Exercise: volume per atom, density and formation energy across crystals of space group Amm2 that contain phosphorus

The table below lists the calculated volume per atom, density and formation energy of 11 crystals of space group Amm2 that contain phosphorus, obtained with PBEsol in Quantum ESPRESSO. Mean atomic masses need no calculation of this kind, since they follow from the formula.

<table>
<tr><th>crystal</th><th>volume per atom (Å³)</th><th>density (g/cm³)</th><th>mean atomic mass (u)</th><th>formation energy (eV/atom)</th></tr>
<tr><td>MgSiP2O8</td><td>10.267</td><td>3.3</td><td>20</td><td>-2.36</td></tr>
<tr><td>Mn3Ni2AgP3</td><td>11.981</td><td>7.4</td><td>54</td><td>-0.32</td></tr>
<tr><td>TiPN3</td><td>12.738</td><td>3.2</td><td>24</td><td>-0.95</td></tr>
<tr><td>VIn2PO8</td><td>12.794</td><td>4.8</td><td>37</td><td>-2.10</td></tr>
<tr><td>HfPN3</td><td>14.297</td><td>5.8</td><td>50</td><td>-1.00</td></tr>
<tr><td>CdGeP2</td><td>22.657</td><td>4.5</td><td>62</td><td>0.02</td></tr>
<tr><td>Ga4SbAs2P</td><td>23.487</td><td>5.1</td><td>73</td><td>-0.24</td></tr>
<tr><td>Al4SbAs2P</td><td>23.706</td><td>3.6</td><td>51</td><td>-0.35</td></tr>
<tr><td>GaIn3As3P</td><td>26.111</td><td>5.3</td><td>84</td><td>-0.21</td></tr>
<tr><td>Al2Ga2Sb3P</td><td>26.424</td><td>4.6</td><td>74</td><td>-0.15</td></tr>
<tr><td>In4SbAs2P</td><td>28.994</td><td>5.5</td><td>95</td><td>-0.14</td></tr>
</table>

Reading down the column, CdGeP2 has the highest formation energy, 0.02 eV/atom, and MgSiP2O8 the lowest, -2.36 eV/atom. If the rows are compared pairwise, the one with the higher mean atomic mass usually also has the higher formation energy. Against the tendency, GaIn3As3P combines a higher mean atomic mass than CdGeP2 (84 u against 62 u) with a formation energy that is lower (-0.21 eV/atom against 0.02 eV/atom). Among the crystals, 4 contain antimony. Their mean formation energy is -0.22 eV/atom, while that of the others is -0.99 eV/atom. Along Al4SbAs2P -0.35 eV/atom, Ga4SbAs2P -0.24 eV/atom, In4SbAs2P -0.14 eV/atom, where one element moves down its group, the formation energy goes up with each step. These calculations say nothing about whether each crystal can be made, and some are known only on paper.